Density of states near the Fermi level and maximum atomic spin moment across crystals of space group C2/m

Below are 9 crystals of space group C2/m. The density of states near the Fermi level and maximum atomic spin moment in the table come from PBE+D3(BJ) calculations run in VASP.

```
crystal    DOS within 0.2 eV of the Fermi level (states/eV per atom)  max. spin moment of an atom (μB)
VSnSe4                                                          0.59                               0.9
HfVS4                                                           0.47                               1.0
VPt2Se6                                                         0.46                               1.5
VPt2Te6                                                         0.51                               1.8
VPt2S6                                                          0.44                               1.2
Ti2VSe4S2                                                       0.51                               0.9
VPtS4                                                           0.35                               1.2
Hf2VS6                                                          0.47                               1.0
MnCo2O6                                                         0.74                               2.7
```

In this table the density of states near the Fermi level and the maximum atomic spin moment show no clear relation. The mean density of states near the Fermi level is 0.45 states/eV per atom among the 5 crystals that contain sulfur and 0.57 states/eV per atom among the others.